Distance to the site's neighbours and substitution energy across point defects in crystals that contain nickel

Here are 11 point defects in crystals that contain nickel with their distance to the site's neighbours and substitution energy. These values come from r2SCAN calculations run in VASP.

| crystal | crystal structure | defect | mean distance to neighbours (Å) | substitution energy (eV) |
|---|---|---|---|---|
| NiO | R-3m | Sc-doped, cell of 28 atoms | 2.115 | -4.3 |
| NiCu2 | fluorite | Al-doped, cell of 24 atoms | 2.413 | -0.8 |
| Zr4Ni2N | Fd-3m | Ti-doped, cell of 28 atoms | 2.557 | 0.0 |
| Ni3S4 | Fd-3m | Cu-doped, cell of 28 atoms | 2.238 | 0.5 |
| CoNiSi4 | Pmmn | Ru-doped, cell of 24 atoms | 2.400 | 0.5 |
| Al3Ni | Pmmm | Ge-doped, cell of 32 atoms | 2.766 | 0.6 |
| Sr2NiWO6 | I4/m | Fe-doped, cell of 40 atoms | 2.024 | 0.7 |
| Y2NiPdBi2 | R3m | Co-doped, cell of 24 atoms | 2.794 | 1.1 |
| Co3NiSi8 | Pm-3m | Zn-doped, cell of 24 atoms | 2.380 | 1.1 |
| AlNi | CsCl type | Ge-doped, cell of 32 atoms | 2.462 | 1.2 |
| NiWP | P-62m | As-doped, cell of 27 atoms | 2.279 | 1.3 |

The distance to the site's neighbours ranges from 2.024 Å for Fe-doped Sr2NiWO6 up to 2.794 Å for Co-doped Y2NiPdBi2. There is no clear trend linking substitution energy and distance to the site's neighbours among the entries here.